Single layers: electron affinity and band gap

For 10 single layers, the electron affinity and band gap below were calculated with PBE+rVV10L in VASP 6.6.1. A separate method, PBE, was used to relax the structures first.

```
crystal      electron affinity (eV)  band gap (eV)
ZrTi3S8                       5.739          0.220
Bi4TeS5                       5.322          1.015
SnSeS                         5.276          0.932
SiSe2                         5.230          0.448
Y2Te2S                        5.004          0.698
GaSbTe3                       4.689          0.149
Bi2Te2S                       4.615          0.895
BiSbTe3                       4.478          0.745
P2Te2S                        3.874          0.697
Zn3GeTeSe2S                   3.682          1.311
```

At 1.311 eV, the band gap of Zn3GeTeSe2S is the largest. At 0.149 eV, that of GaSbTe3 is the smallest. Here the electron affinity does not follow the band gap in any clear pattern. Those that contain sulfur, 7 in all, average 0.824 eV in band gap. The remaining crystals average 0.447 eV. Y2Te2S and P2Te2S have nearly the same band gap (0.698 eV and 0.697 eV), but their electron affinity differs clearly: 5.004 eV against 3.874 eV.